### Films that contain iron: maximum atomic spin moment and surface energy

The table lists the maximum atomic spin moment and surface energy of 6 films that contain iron, all calculated with PBE in Quantum ESPRESSO.

```
crystal         crystal structure    film  max. spin moment of an atom (μB)  surface energy (J/m²)
FeH4Cl2O2(110)               C2/m  17.3 Å                              3.34                   0.08
Fe2NiNO(110)                 I4mm   5.9 Å                              3.04                   0.87
FePd(11-20)               WC type   6.8 Å                              3.10                   1.59
FeNi(110)                    P4mm   3.5 Å                              2.95                   2.29
Fe2Ni(001)                 I4/mmm  22.2 Å                              2.85                   2.51
FeMo2(001)                   Fmmm  12.9 Å                              2.35                   2.94
```

Crystals with a higher surface energy mostly have a smaller maximum atomic spin moment. Compare FePd(11-20) and Fe2NiNO(110): the surface energy is 1.59 J/m² for FePd(11-20) and 0.87 J/m² for Fe2NiNO(110), while the maximum atomic spin moment is 3.10 μB and 3.04 μB. Against the tendency, the maximum atomic spin moment of FePd(11-20) is larger. Of all entries, FeH4Cl2O2(110) has the largest maximum atomic spin moment, 3.34 μB, and FeMo2(001) the smallest, 2.35 μB.